Calculated minimum optical phonon frequency and transverse speed of sound of crystals of two elements

We calculated the minimum optical phonon frequency and transverse speed of sound of 16 crystals of two elements. The method was PET-MAD-S 1.6, and the program was UPET. The mean atomic mass comes from the formula alone, not from the calculations.

```json
[
  {"crystal": "ReW3", "structure": "P2/m", "min. optical phonon at Γ (cm⁻¹)": 100.7, "transverse speed of sound (km/s)": 2.37, "mean atomic mass (u)": 184.43},
  {"crystal": "WMo", "structure": "CsCl type", "min. optical phonon at Γ (cm⁻¹)": 175.4, "transverse speed of sound (km/s)": 2.57, "mean atomic mass (u)": 139.90},
  {"crystal": "Ta2Mo5", "structure": "I4/mmm", "min. optical phonon at Γ (cm⁻¹)": 72.0, "transverse speed of sound (km/s)": 2.79, "mean atomic mass (u)": 120.24},
  {"crystal": "InPd7", "structure": "Fm-3m", "min. optical phonon at Γ (cm⁻¹)": 81.9, "transverse speed of sound (km/s)": 1.91, "mean atomic mass (u)": 107.47},
  {"crystal": "InAs", "structure": "wurtzite", "min. optical phonon at Γ (cm⁻¹)": 48.5, "transverse speed of sound (km/s)": 2.20, "mean atomic mass (u)": 94.87},
  {"crystal": "Nb3Mo", "structure": "Fm-3m", "min. optical phonon at Γ (cm⁻¹)": 160.4, "transverse speed of sound (km/s)": 1.83, "mean atomic mass (u)": 93.67},
  {"crystal": "AlMo3", "structure": "Immm", "min. optical phonon at Γ (cm⁻¹)": 178.7, "transverse speed of sound (km/s)": 3.51, "mean atomic mass (u)": 78.71},
  {"crystal": "V2In", "structure": "I4/mmm", "min. optical phonon at Γ (cm⁻¹)": 173.4, "transverse speed of sound (km/s)": 2.91, "mean atomic mass (u)": 72.23},
  {"crystal": "InCu7", "structure": "Fm-3m", "min. optical phonon at Γ (cm⁻¹)": 90.6, "transverse speed of sound (km/s)": 2.42, "mean atomic mass (u)": 69.96},
  {"crystal": "NbCu5", "structure": "P6_322", "min. optical phonon at Γ (cm⁻¹)": 37.6, "transverse speed of sound (km/s)": 2.39, "mean atomic mass (u)": 68.44},
  {"crystal": "NbP", "structure": "WC type", "min. optical phonon at Γ (cm⁻¹)": 346.0, "transverse speed of sound (km/s)": 4.18, "mean atomic mass (u)": 61.94},
  {"crystal": "Ge3C", "structure": "P-4m2", "min. optical phonon at Γ (cm⁻¹)": 123.6, "transverse speed of sound (km/s)": 3.29, "mean atomic mass (u)": 57.48},
  {"crystal": "Zn2C", "structure": "Pnnm", "min. optical phonon at Γ (cm⁻¹)": 83.1, "transverse speed of sound (km/s)": 3.29, "mean atomic mass (u)": 47.59},
  {"crystal": "Ge5C7", "structure": "Cm", "min. optical phonon at Γ (cm⁻¹)": 54.2, "transverse speed of sound (km/s)": 3.23, "mean atomic mass (u)": 37.27},
  {"crystal": "MgAl", "structure": "R-3m", "min. optical phonon at Γ (cm⁻¹)": 158.3, "transverse speed of sound (km/s)": 3.68, "mean atomic mass (u)": 25.64},
  {"crystal": "AlF3", "structure": "ReO3 type", "min. optical phonon at Γ (cm⁻¹)": 207.6, "transverse speed of sound (km/s)": 5.07, "mean atomic mass (u)": 20.99}
]
```

In most cases, a crystal with a higher transverse speed of sound has a lower mean atomic mass. This is a tendency, not a law. Nb3Mo and WMo are a counterexample. With 2.57 km/s against 1.83 km/s, WMo has the higher transverse speed of sound. But its mean atomic mass is higher: 139.90 u, against 93.67 u for Nb3Mo. Split the table in two. The 3 crystals that contain aluminium have a mean transverse speed of sound of 4.09 km/s. The remaining ones average 2.72 km/s. The transverse speed of sound is almost equal for ReW3 (2.37 km/s) and NbCu5 (2.39 km/s). The mean atomic mass is not: 184.43 u for ReW3, 68.44 u for NbCu5. AlF3 has the highest transverse speed of sound in the table, 5.07 km/s. Nb3Mo has the lowest, 1.83 km/s.